# Layer spacing, band gap and mean nearest-neighbour distance across sheets that contain zirconium

This table lists the layer spacing, band gap and mean nearest-neighbour distance of 10 sheets that contain zirconium. We calculate all values with r2SCAN+rVV10 in VASP.

```
crystal                      form  layer spacing (Å)  band gap (eV)  mean nearest-neighbour distance (Å)
ZrI2                     2 layers              7.548          0.409                               2.9376
ZrSiTe                   2 layers              9.938          0.000                               2.7843
ZrSnSe4                  4 layers              6.239          0.000                               2.6904
Zr2HfSnSe8               2 layers              6.277          0.431                               2.6712
ZrMoTe2Se2               2 layers              7.221          0.000                               2.6636
ZrHfTe2S2                2 layers              6.523          0.000                               2.6528
ZrSeS       turned 180°, S over S              6.122          1.006                               2.6083
ZrS2                     3 layers              5.883          1.417                               2.5662
ZrIN                     2 layers             10.563          0.986                               2.4563
ZrNCl                    2 layers              9.218          2.119                               2.3383
```

- Averaged over the 3 crystals that contain tellurium, the band gap comes to 0.000 eV. The other crystals give a mean of 0.910 eV.
- A larger mean nearest-neighbour distance generally goes with a smaller band gap in this table.
- ZrI2 and ZrMoTe2Se2 run against this tendency: ZrI2 has the larger mean nearest-neighbour distance (2.9376 Å against 2.6636 Å), yet its band gap is larger (0.409 eV against 0.000 eV).